**Current results on transverse speed of sound, basal-plane thermal expansion coefficient at 300 K and maximum zone-centre phonon frequency without LO shift for crystals of two elements**

In this round I calculated transverse speed of sound, basal-plane thermal expansion coefficient at 300 K and maximum zone-centre phonon frequency without LO shift for 7 crystals of two elements using VASP with PBEsol, and I list the values here.

| crystal | structure | transverse speed of sound (km/s) | basal-plane thermal expansion coefficient at 300 K (×10⁻⁶/K) | max. phonon at Γ, no LO shift (cm⁻¹) |
|---|---|---|---|---|
| NaSn | P4/mmm | 2.1 | 30.8 | 180.18 |
| SiO2 | P4_32_12 | 4.2 | 22.1 | 1184.47 |
| AlRh | NiAs type | 3.1 | 13.2 | 371.01 |
| TaAl3 | P4/mmm | 2.6 | 11.8 | 295.32 |
| InNi | P6/mmm | 2.6 | 11.0 | 249.06 |
| PtRu2 | CdI2 type | 3.3 | 7.7 | 265.33 |
| SnC | wurtzite | 3.6 | 3.9 | 635.96 |

Of the crystals in the table, SiO2 has the highest transverse speed of sound (4.2 km/s) and NaSn the lowest transverse speed of sound (2.1 km/s). I see a general tendency for a higher transverse speed of sound to go with a higher maximum zone-centre phonon frequency without LO shift. The trend does not hold for PtRu2 and AlRh. Although the transverse speed of sound of PtRu2 is higher (3.3 km/s compared with 3.1 km/s), its maximum zone-centre phonon frequency without LO shift of 265.33 cm⁻¹ is lower than the 371.01 cm⁻¹ of AlRh.